Crystals of space group P-1 compared by formation energy and volume per atom

These 13 crystals of space group P-1 are listed with their formation energy and volume per atom, which we calculated with PBE+U in VASP.

```
crystal       formation energy (eV/atom)  volume per atom (Å³)
CoNi3Bi4O12                        -1.38                 12.29
MnAgAsO4                           -1.58                 14.22
Na5Cr2Ni4O12                       -1.61                 10.85
K3Mn2NiO6                          -1.74                 16.24
VSnBiO5                            -2.01                 16.57
TiNiBiO5                           -2.06                 13.97
Sr2VSO6                            -2.32                 11.75
GdCuW2O8                           -2.37                 13.19
CsK2NiF6                           -2.62                 20.59
GdWBrO4                            -2.65                 19.31
BaTbCr2O6                          -2.84                 12.03
La4MnFe3O12                        -2.90                 12.53
Ba2VMn2F12                         -3.44                 15.20
```

The largest volume per atom belongs to CsK2NiF6, at 20.59 Å³, and the smallest volume per atom to Na5Cr2Ni4O12, at 10.85 Å³. There is no clear pattern between formation energy and volume per atom across these crystals.